Minimum optical phonon frequency and maximum zone-centre phonon frequency without LO shift of crystals of three elements

Minimum optical phonon frequency and maximum zone-centre phonon frequency without LO shift, calculated with PET-OMAD-S in UPET, for 8 crystals of three elements. Values are below.

| crystal | structure | min. optical phonon at Γ (cm⁻¹) | max. phonon at Γ, no LO shift (cm⁻¹) |
|---|---|---|---|
| TiAlN2 | I-42d | 179.3 | 632.47 |
| SiGe2P4 | P2_1/m | -109.9 | 493.10 |
| TiCu6W | Pmm2 | 92.7 | 270.77 |
| Zr2Nb3N5 | R-3m | 103.6 | 553.97 |
| AlGaO3 | R3c | 191.9 | 691.29 |
| Hf3CN2 | P-3m1 | 102.9 | 629.01 |
| HfV3Si4 | Pmm2 | 98.2 | 428.72 |
| LuTlSe2 | R-3m | 41.6 | 150.04 |

The maximum zone-centre phonon frequency without LO shift of AlGaO3 is the highest here, 691.29 cm⁻¹. That of LuTlSe2 is the lowest, 150.04 cm⁻¹. Where the minimum optical phonon frequency is higher, the maximum zone-centre phonon frequency without LO shift is mostly higher as well. Not all pairs follow. For TiCu6W, minimum optical phonon frequency is 92.7 cm⁻¹ and maximum zone-centre phonon frequency without LO shift is 270.77 cm⁻¹. For SiGe2P4, minimum optical phonon frequency is -109.9 cm⁻¹ and maximum zone-centre phonon frequency without LO shift is 493.10 cm⁻¹. So the higher minimum optical phonon frequency comes with the lower maximum zone-centre phonon frequency without LO shift here. Of these crystals, 3 contain nitrogen. Their maximum zone-centre phonon frequencies without LO shift average 605.15 cm⁻¹, against 406.78 cm⁻¹ for the others. Reading the phonon table: negative entries mark imaginary frequencies. Where one appears, the structure is not stable in this form.